## Calculated Fermi velocity and degree of spin polarisation near the Fermi level for a set of crystals of two elements

Here we give the Fermi velocity and degree of spin polarisation near the Fermi level for 14 crystals of two elements. These are calculated values, obtained with PBE in FLEUR. Mean atomic masses were not computed in this study but derived from the formulas.

| crystal | mean atomic mass (u) | mean Fermi velocity (×10⁵ m/s) | degree of spin polarisation (%) |
|---|---|---|---|
| DyBi (CsCl type) | 185.74 | 0.438 | 91.0 |
| TmSb (rock salt) | 145.34 | 0.615 | 91.7 |
| Ni3Pd (Fm-3m) | 70.62 | 2.208 | 68.8 |
| Ni3Pd (Cmmm) | 70.62 | 2.378 | 79.8 |
| NiPd (P4/nmm) | 82.56 | 2.637 | 65.4 |
| VPt3 (I4/mmm) | 159.05 | 3.021 | 32.5 |
| FePd3 (I4/mmm) | 93.78 | 3.058 | 44.9 |
| TiAu3 (I4/mmm) | 159.69 | 3.420 | 4.6 |
| TiW (P4/mmm) | 115.85 | 3.717 | 1.2 |
| HfCo (CsCl type) | 118.71 | 3.842 | 16.0 |
| FeAg3 (Fm-3m) | 94.86 | 3.930 | 62.6 |
| FeCu3 (P4/mmm) | 61.62 | 4.370 | 48.2 |
| CrRh3 (Cu3Au type) | 90.18 | 4.569 | 36.4 |
| FeMo2 (Fmmm) | 82.58 | 5.233 | 5.0 |

At the two ends of the degree of spin polarisation near the Fermi level range stand TmSb, at the top with 91.7 %, and TiW, at the bottom with 1.2 %. Sorting the table by Fermi velocity shows the degree of spin polarisation near the Fermi level mostly decreasing as the Fermi velocity increases. The rule does not hold for every pair. Although FeAg3 has the higher Fermi velocity (3.930 ×10⁵ m/s, compared with 3.021 ×10⁵ m/s for VPt3), its degree of spin polarisation near the Fermi level of 62.6 % is higher than the 32.5 % of VPt3. The same kind of exception appears for FeCu3 and TiAu3. With 4.370 ×10⁵ m/s, FeCu3 has a higher Fermi velocity than TiAu3, which has 3.420 ×10⁵ m/s. Even so, the degree of spin polarisation near the Fermi level of FeCu3 (48.2 %) is higher than that of TiAu3 (4.6 %). For the other crystals the mean degree of spin polarisation near the Fermi level is 39.5 %, whereas the 3 crystals that contain nickel average 71.3 %.